# Computed elastic constant C44, mean nearest-neighbour distance, Debye temperature and elastic constant C11: crystals with the zinc-blende structure

The elastic constant C44, mean nearest-neighbour distance, Debye temperature and elastic constant C11 shown here for 10 crystals with the zinc-blende structure are calculated values. VASP 6.6.1 was used, with r2SCAN+rVV10 as the method.

\begin{tabular}{lrrrr}
\hline
crystal & C44 (GPa) & mean nearest-neighbour distance (Å) & elastic Debye temperature (K) & C11 (GPa) \\
\hline
SiC & 263.7 & 1.884 & 1195 & 414.95 \\
BP & 200.1 & 1.960 & 1104 & 365.12 \\
GaN & 135.4 & 1.947 & 591 & 275.53 \\
SnC & 125.8 & 2.182 & 484 & 219.05 \\
InP & 45.8 & 2.548 & 301 & 99.80 \\
InAs & 37.6 & 2.635 & 245 & 84.06 \\
CdS & 24.4 & 2.537 & 209 & 74.41 \\
HgS & 20.8 & 2.559 & 152 & 70.35 \\
InSb & 29.7 & 2.826 & 203 & 65.50 \\
InBi & 20.8 & 2.914 & 147 & 51.69 \\
\hline
\end{tabular}

- In general, the elastic constant C11 is lower where the mean nearest-neighbour distance is larger.
- This does not hold for every pair. BP has a larger mean nearest-neighbour distance than GaN (1.960 Å against 1.947 Å), but a higher elastic constant C11 (365.12 GPa against 275.53 GPa).
- When one element is replaced by the next one down its group, the mean nearest-neighbour distance rises at each step: InP 2.548 Å, InAs 2.635 Å, InSb 2.826 Å, InBi 2.914 Å.
- Among the listed crystals, the mean nearest-neighbour distance is largest for InBi, at 2.914 Å, and smallest for SiC, at 1.884 Å.